The table lists the formation energy and longitudinal speed of sound of 16 crystals of four elements, calculated with PET-OMat-S in UPET.

```
crystal	formation energy (eV/atom)	longitudinal speed of sound (km/s)
MnCo2NiB2 (Cm)	-0.2726	6.810
Mg2Co3Ni3C2 (P-4m2)	-0.1245	6.672
TaNbMo2C2 (P3m1)	-0.3687	6.176
MnFeNi5Pt (Pmmm)	-0.1536	5.359
Mg6SbAs2P (Fmm2)	-0.5114	5.111
NiPdSiGe (P2_1/m)	-0.4123	5.066
Co2Cu2AsP (P4mm)	-0.0329	4.901
Pt2Ir2Si3Ge (Pm)	-0.6382	4.718
Lu3YNi4Sb4 (P-43m)	-0.8851	4.442
TiTa8NbMo2 (P-1)	-0.0490	4.215
Pd2Sb2PBr (P2_1)	-0.2971	3.959
AlGaIn2Sb4 (Cm)	-0.1118	3.708
YScGaAu (F-43m)	-0.6954	3.573
Cd8TeSe4S3 (R3m)	-0.5959	3.569
Mg2Zn5CdTe8 (R3m)	-0.5603	3.526
GaInBiAs (R3m)	-0.1059	3.391
```

No consistent tendency linking the formation energy to the longitudinal speed of sound is observed in the table.